## Calculated density of states near the Fermi level and work function for films that contain vanadium

The table lists the density of states near the Fermi level and work function of 21 films that contain vanadium, as calculated with PBE in the unnamed code.

| crystal | crystal structure | film | DOS within 0.2 eV of the Fermi level (states/eV per atom) | work function (eV) |
|---|---|---|---|---|
| ZrTi3VN5(110) | I4mm | 4.3 Å | 0.621 | 2.708 |
| VNi3(100) | I4/mmm | 3.5 Å | 1.594 | 4.815 |
| V2SO3(100) | – | 9 Å, S at the surface | 0.379 | 5.886 |
| VO2(001) | rutile | 7.1 Å | 0.449 | 4.797 |
| TiVO4(100) | Pmn2_1 | 5.8 Å | 0.235 | 4.659 |
| VSn2(010) | Fddd | 7.1 Å | 0.911 | 4.105 |
| HfNb2VC4(11-20) | R3m | 4.7 Å | 0.571 | 3.884 |
| VFeB2(010) | Amm2 | 7.5 Å | 0.663 | 4.442 |
| Nb2VSn(010) | Ama2 | 7.3 Å | 1.143 | 4.437 |
| VMo3Si2Ge2(100) | – | 10 Å, V at the surface | 0.821 | 4.139 |
| TiV3O8(001) | Immm | 9.8 Å | 0.389 | 5.368 |
| HfVWC3(11-20) | P3m1 | 7.8 Å | 0.447 | 3.897 |
| VNiPt(010) | Imm2 | 11.0 Å | 1.274 | 4.553 |
| VPt3(111) | Cu3Au type | 9.1 Å | 1.192 | 5.225 |
| ScNb2VB4(010) | Amm2 | 5.0 Å | 0.851 | 3.787 |
| Zr2VCoH6(010) | Amm2 | 7.2 Å | 0.484 | 3.316 |
| Sc2VN3(10-10) | P-3m1 | 5.3 Å | 0.587 | 2.977 |
| TiVSi2Ge2(110) | F222 | 4.2 Å | 0.621 | 4.538 |
| VRuN(100) | I-4m2 | 6.1 Å | 0.900 | 4.213 |
| VNi4Mo(110) | C2/m | 9.8 Å | 1.008 | 4.491 |
| VW2N3(010) | Amm2 | 8.5 Å | 0.496 | 4.406 |

VNi3(100) has the highest density of states near the Fermi level of the table, 1.594 states/eV per atom, and TiVO4(100) the lowest, 0.235 states/eV per atom. For these crystals, the work function shows no clear dependence on the density of states near the Fermi level. The mean density of states near the Fermi level is 1.292 states/eV per atom for the 3 crystals that contain nickel and 0.653 states/eV per atom for all others in the table.